### Nitrogen vacancies: calculated outward shift of the neighbours, defect formation energy and maximum shift of a host atom

The table lists the outward shift of the neighbours, defect formation energy and maximum shift of a host atom of 13 nitrogen vacancies, calculated with SevenNet-l3i5 in SevenNet 0.13.0.

\begin{tabular}{lrrrrr}
\hline
crystal & crystal structure & defect & mean outward shift of neighbours (Å) & defect formation energy (eV) & max. shift of a host atom (Å) \\
\hline
Ca2ZnN2 & I4/mmm & N vacancy, cell of 24 atoms & 0.06 & 1.1 & 0.25 \\
WN & wurtzite & N vacancy, cell of 35 atoms & -0.18 & 1.3 & 0.37 \\
Si5Ge7N16 & P1 & N vacancy (site 10 of 16), cell of 27 atoms & -0.13 & 2.7 & 0.23 \\
GaInN2 & R3m & N vacancy (next to 3 Ga and 1 In), cell of 27 atoms & 0.12 & 2.8 & 0.28 \\
Hf4CS2N & P-3m1 & N vacancy, cell of 31 atoms & 0.00 & 3.1 & 0.06 \\
Sc6AlInN8 & Pmmm & N vacancy (next to 2 Al and 4 Sc), cell of 31 atoms & 0.14 & 3.1 & 0.22 \\
Sc2InN3 & P2\_1/m & N vacancy (next to 1 In and 5 Sc), cell of 23 atoms & 0.03 & 3.2 & 0.47 \\
Ti2CN & P-3m1 & N vacancy (site 2 of 2), cell of 47 atoms & 0.05 & 3.2 & 0.05 \\
Hf5TaCN5 & P3m1 & N vacancy (site 3 of 5), cell of 35 atoms & 0.00 & 3.5 & 0.12 \\
Al6C3N2 & R-3m & N vacancy, cell of 32 atoms & 0.03 & 4.1 & 0.28 \\
Al3InN4 & Pm-3m & N vacancy (next to 6 Al), cell of 31 atoms & 0.09 & 5.0 & 0.09 \\
Si3N4 & P31c & N vacancy (site 3 of 4), cell of 27 atoms & -0.09 & 5.2 & 0.14 \\
ScAl2Ga3N6 & P3m1 & N vacancy (site 6 of 6), cell of 35 atoms & -0.07 & 5.6 & 0.30 \\
\hline
\end{tabular}

The largest outward shift of the neighbours here belongs to the N vacancy in Sc6AlInN8 (0.14 Å), and the smallest to the N vacancy in WN (-0.18 Å). No clear trend links the maximum shift of a host atom to the outward shift of the neighbours among these crystals. The 4 crystals that contain indium have a mean outward shift of the neighbours of 0.10 Å. For the remainder the mean is -0.04 Å.